**Calculated band gap and effective hole mass of crystals that contain arsenic**

Using GPAW, the band gap and effective hole mass of 8 crystals that contain arsenic were calculated with PBE. The results are set out in the table below. All structures had first been relaxed with r2SCAN, and the calculations were then done on them. The mean atomic mass follows from the formula of each crystal and is not among the calculated results.

| crystal | band gap (eV) | hole mass (mₑ) | mean atomic mass (u) |
|---|---|---|---|
| LiAsSe2 (C2/m) | 0.4 | 0.368 | 60 |
| Tl3AsSe2S (Cm) | 0.7 | 0.405 | 125 |
| Al3Sb2As (I-4m2) | 0.9 | 0.185 | 67 |
| Tl3AsSeS2 (Cm) | 1.0 | 0.698 | 119 |
| GaAl3As4 (Cm) | 1.1 | 0.236 | 56 |
| Al4GaAs5 (Cm) | 1.4 | 0.211 | 55 |
| Al2AsP (Cm) | 1.5 | 0.293 | 40 |
| Al2InAsP2 (Cm) | 1.5 | 0.255 | 51 |

On the whole, the mean atomic mass is lower where the band gap is larger, though the tendency is not without exceptions. Not every pair fits, however. For Tl3AsSeS2 and LiAsSe2 the band gap is 1.0 eV and 0.4 eV, and the mean atomic mass is 119 u and 60 u, so the larger band gap here goes with the higher mean atomic mass. Dividing the table into the 3 crystals that contain selenium and those that do not gives mean band gap values of 0.7 eV and 1.3 eV respectively.

It is worth remembering that PBE tends to give band gaps smaller than those found by measurement.